This table holds calculated mean nearest-neighbour distance, elastic constant C13 and elastic constant C33 for 8 crystals of space group P4/nmm. The method was PBE, run in CP2K 2026.2.

| crystal | mean nearest-neighbour distance (Å) | C13 (GPa) | C33 (GPa) |
|---|---|---|---|
| PdIrGe | 2.457 | 142.74 | 250 |
| WSiAs | 2.579 | 121.99 | 280 |
| ZrSeO | 2.449 | 94.52 | 195 |
| ZrSiSe | 2.705 | 67.43 | 54 |
| CdPtPb | 2.876 | 56.79 | 98 |
| LaHS | 2.655 | 53.62 | 90 |
| LaAgBiSb | 3.111 | 42.30 | 69 |
| NaSnSb | 3.115 | 18.25 | 31 |

On the whole, a crystal with a higher elastic constant C13 has a smaller mean nearest-neighbour distance. This is a tendency, not a law. PdIrGe is an exception. Its elastic constant C13 is higher than that of ZrSeO (142.74 GPa against 94.52 GPa). Yet its mean nearest-neighbour distance is larger: 2.457 Å against 2.449 Å. The mean nearest-neighbour distance ranges from 2.449 Å for ZrSeO to 3.115 Å for NaSnSb.